Calculated density of states near the Fermi level and distance to the site's neighbours for point defects in crystals that contain nitrogen

This table covers 9 point defects in crystals that contain nitrogen. The columns give density of states near the Fermi level and distance to the site's neighbours, calculated with PBEsol using Quantum ESPRESSO 7.5.

| crystal | crystal structure | defect | DOS within 0.4 eV of the Fermi level (states/eV per atom) | mean distance to neighbours (Å) |
|---|---|---|---|---|
| Ti3N2 | R-3c | 12.5% C | 0.541 | 2.10 |
| Hf2Ti3N5 | I4/mmm | 20% O | 0.418 | 2.16 |
| Ta2VN3 | P-6 | 16.7% Hf | 0.166 | 2.17 |
| TiWN2 | P-6m2 | Mn-doped, cell of 36 atoms | 0.321 | 2.17 |
| Hf4NbN5 | R-3m | 25% Ta | 0.313 | 2.21 |
| HfTi2N3 | I4/mmm | 10% Zr | 0.370 | 2.23 |
| ZrN | NiAs type | C-doped, cell of 36 atoms | 0.337 | 2.31 |
| HfTiN2 | P4/mmm | 12.5% As | 0.399 | 2.42 |
| WMo3N4 | P-6m2 | 25% S | 0.547 | 2.48 |

No clear pattern links the distance to the site's neighbours to the density of states near the Fermi level in this set. A similar distance to the site's neighbours does not mean a similar density of states near the Fermi level. Hf2Ti3N5 with 20% O and Ta2VN3 with 16.7% Hf have 2.16 Å and 2.17 Å, but 0.418 states/eV per atom and 0.166 states/eV per atom.